Calculated minimum optical phonon frequency, bulk modulus and mean nearest-neighbour distance of crystals of space group Imm2 that contain sulfur

I ran PET-MAD-S 1.6 calculations in UPET for 13 crystals of space group Imm2 that contain sulfur, and the table below gives the minimum optical phonon frequency, bulk modulus and mean nearest-neighbour distance that came out of them.

```
crystal     min. optical phonon at Γ (cm⁻¹)  bulk modulus (GPa)  mean nearest-neighbour distance (Å)
Cu2GeSe2S                             59.90                  69                                2.307
ZnCd4S5                               40.18                  62                                2.459
HfReTe2S2                             44.45                  46                                2.531
Zn2CdHg2S5                            24.15                  62                                2.416
Zn2HgSeS2                             25.67                  64                                2.405
MgBe4Se4S                             73.19                  72                                2.246
Sc4Cu4Se7S                            20.88                  63                                2.428
Al4Cu4Se7S                            45.72                  69                                2.364
Au2SnS3                               31.36                  54                                2.411
Nb2CS                                157.84                 195                                2.341
Zn2BeS3                               97.73                  81                                2.185
Zn3Hg2SeS4                            16.98                  64                                2.404
Mg3Se2S                               76.57                  50                                2.497
```

The mean nearest-neighbour distance tends to move opposite to the bulk modulus, in the sense that crystals whose bulk modulus is higher mostly have a smaller mean nearest-neighbour distance. Sc4Cu4Se7S and Au2SnS3 go against the trend. With a bulk modulus of 63 GPa, Sc4Cu4Se7S lies above Au2SnS3 at 54 GPa, while its mean nearest-neighbour distance is larger, at 2.428 Å against 2.411 Å. A further case is Nb2CS set against MgBe4Se4S. Even though the bulk modulus of Nb2CS (195 GPa) is higher than that of MgBe4Se4S (72 GPa), its mean nearest-neighbour distance is larger, at 2.341 Å compared with 2.246 Å for MgBe4Se4S. Nb2CS comes out with the highest bulk modulus in the table (195 GPa), and HfReTe2S2 with the lowest bulk modulus (46 GPa).